Results for crystals of space group Cm: density and mean nearest-neighbour distance

Below you will find density and mean nearest-neighbour distance of 19 crystals of space group Cm. The numbers come from PBEsol calculations run in VASP 6.6.1. The mean atomic mass column is worked out from the formula and is not an output of the calculations.

\begin{tabular}{lrrr}
\hline
crystal & mean atomic mass (u) & density (g/cm³) & mean nearest-neighbour distance (Å) \\
\hline
In2CuAg9Sn4 & 108.7 & 9.522 & 2.86 \\
SbAsTe2Se & 106.2 & 6.351 & 2.84 \\
BeCd4Te3Se2 & 99.9 & 5.724 & 2.55 \\
GeSnSb4Se8 & 93.6 & 5.760 & 2.68 \\
Al3GaIn2Sb6 & 92.6 & 4.982 & 2.68 \\
Ta3Nb2N5 & 79.9 & 12.451 & 2.21 \\
Cd5SnSeS5 & 76.7 & 4.990 & 2.54 \\
AlGa2In2BAs6 & 71.4 & 5.233 & 2.36 \\
NaLi2TaSe3S & 60.8 & 3.022 & 2.44 \\
Hf2Ti3MoN6 & 56.7 & 9.294 & 2.11 \\
MgZn6CdO8 & 41.1 & 5.522 & 1.98 \\
Zn2CuO3 & 40.4 & 5.769 & 1.95 \\
Sc4AlGa3In2N10 & 39.3 & 6.129 & 2.17 \\
MgTaVO6 & 39.1 & 5.588 & 1.82 \\
Mg2Zn3CdO6 & 37.8 & 5.002 & 1.98 \\
Sr4MgTi3O10 & 37.7 & 4.407 & 2.06 \\
Si21Ge2Sn & 35.6 & 2.851 & 2.36 \\
TiCrCO & 32.0 & 5.689 & 2.00 \\
LiCo2S2O2 & 31.6 & 4.490 & 1.97 \\
\hline
\end{tabular}

Sorting by mean nearest-neighbour distance mostly sorts by mean atomic mass as well: crystals with a larger mean nearest-neighbour distance generally show a higher mean atomic mass. Compare Si21Ge2Sn with MgZn6CdO8: Si21Ge2Sn has the larger mean nearest-neighbour distance, 2.36 Å against 1.98 Å, and still its mean atomic mass is lower, 35.6 u against 41.1 u. The same kind of exception shows up for Sr4MgTi3O10 and Zn2CuO3. Although Sr4MgTi3O10 has the larger mean nearest-neighbour distance of the two (2.06 Å vs. 1.95 Å), its mean atomic mass of 37.7 u is lower than the 40.4 u of Zn2CuO3. The mean nearest-neighbour distance is largest for In2CuAg9Sn4, at 2.86 Å, and smallest for MgTaVO6, at 1.82 Å. These results say nothing about whether each crystal can be made. A few of them exist only on paper.